Calculated defect formation energy and maximum shift of a host atom of point defects in crystals that contain silicon

The table lists the defect formation energy and maximum shift of a host atom of 13 point defects in crystals that contain silicon. All values were calculated with PBEsol in GPAW.

```
crystal	crystal structure	defect	defect formation energy (eV)	max. shift of a host atom (Å)
SiGe	P-3m1	Ge-on-Si antisite (next to 4 Si), −1.2% biaxial strain in the (0001) plane, cell of 32 atoms	-0.03	0.04
MoSiC2	P-4m2	C vacancy, cell of 31 atoms	0.15	0.33
Si2Ge5Sn	P3m1	Ge vacancy (next to 3 Si and 1 Sn), cell of 31 atoms	1.33	2.19
Si2GeC	P-4m2	Ge-on-Si antisite (next to 2 C), cell of 32 atoms	0.41	0.09
HfSiS	P4/nmm	Si vacancy, −1% biaxial strain in the (001) plane, cell of 23 atoms	2.20	0.08
TiSiGe	Fdd2	Ti vacancy, cell of 35 atoms	3.71	0.14
Si4Ge	R3m	Si vacancy (site 5 of 8), cell of 29 atoms	3.45	0.62
BeCo2Si	Heusler	Be vacancy, cell of 31 atoms	1.29	0.02
Si7Sn2C	Cm	Si vacancy (site 1 of 7), cell of 29 atoms	1.57	2.31
ZrPtSi	half-Heusler	Cu interstitial, cell of 25 atoms	1.35	0.05
Li15Si4	I-43d	Si vacancy, cell of 37 atoms	-0.09	0.20
TiSiC2	R3m	C vacancy (next to 1 Si and 3 Ti), cell of 27 atoms	1.20	0.15
Ge2SiN4	Imma	N vacancy (next to 2 Ge and 2 Si), cell of 27 atoms	3.14	0.13
```

Within this table, the defect formation energy and the maximum shift of a host atom show no evident correlation. Across the table, the maximum shift of a host atom is largest for the Si vacancy in Si7Sn2C and smallest for the Be vacancy in BeCo2Si. The two values are 2.31 Å and 0.02 Å. The defect formation energy is almost identical for the Ge vacancy in Si2Ge5Sn (1.33 eV) and the Cu interstitial in ZrPtSi (1.35 eV). The maximum shift of a host atom, by contrast, is 2.19 Å for the Ge vacancy in Si2Ge5Sn and 0.05 Å for the Cu interstitial in ZrPtSi.

The defects are neutral. Their energies refer to atoms exchanged with the pure elements.